Crystals of space group R3m: band gaps

Below are the band gaps of 13 crystals of space group R3m. They were calculated with TASK. The program was GPAW 26.7.0. The crystal structures had been relaxed beforehand with a different method, PBE+D3(BJ). The mean atomic mass is not a result of the calculations. It follows from the formula of each crystal.

| crystal | mean atomic mass (u) | band gap (eV) |
|---|---|---|
| LuTlPI | 134.3 | 2.57 |
| GaSe | 74.3 | 1.97 |
| LiInPCl | 47.0 | 1.86 |
| InS | 73.4 | 1.84 |
| PtSO | 81.0 | 1.48 |
| InSe | 96.9 | 1.35 |
| MoS2 | 53.4 | 1.01 |
| InTe | 121.2 | 0.98 |
| PdSO | 51.5 | 0.80 |
| WTeS | 114.5 | 0.76 |
| MoTeS | 85.2 | 0.54 |
| BiSbTe2Se | 133.0 | 0.49 |
| NiSO | 35.6 | 0.00 |

Knowing the band gap of a crystal here says little about its mean atomic mass.